## Crystals of four elements: net spin moments per atom

Using the unnamed code at the r2SCAN+rVV10 level, we obtain the net spin moments per atom for 10 crystals of four elements. The table below summarizes them. The crystal structures used here come from an earlier relaxation with PBE. The formula of each crystal fixes its mean atomic mass, so this column is not a computed result.

| crystal | structure | mean atomic mass (u) | net moment per atom (μB) |
|---|---|---|---|
| VCr2AlO6 | R3 | 27.79 | 0.8 |
| TiVMn2O6 | R3 | 30.47 | 0.1 |
| Y4TiNi3O12 | P-1 | 38.58 | 0.2 |
| TiCo2WO8 | Amm2 | 39.80 | 0.7 |
| La2AlFeO6 | R-3 | 45.66 | 0.5 |
| Sr2HfFeO6 | Fm-3m | 50.56 | 0.4 |
| SrRu2PbO6 | Imm2 | 59.30 | 0.4 |
| FeSnBi2O6 | Cm | 68.85 | 0.4 |
| NiSnBi2O6 | Cm | 69.14 | 0.2 |
| Fe5CoPd3Rh | P4mm | 76.03 | 1.9 |

Fe5CoPd3Rh shows the largest net spin moment per atom in the table (1.9 μB), while TiVMn2O6 shows the smallest (0.1 μB). Knowing the net spin moment per atom of a crystal in this table tells little about its mean atomic mass.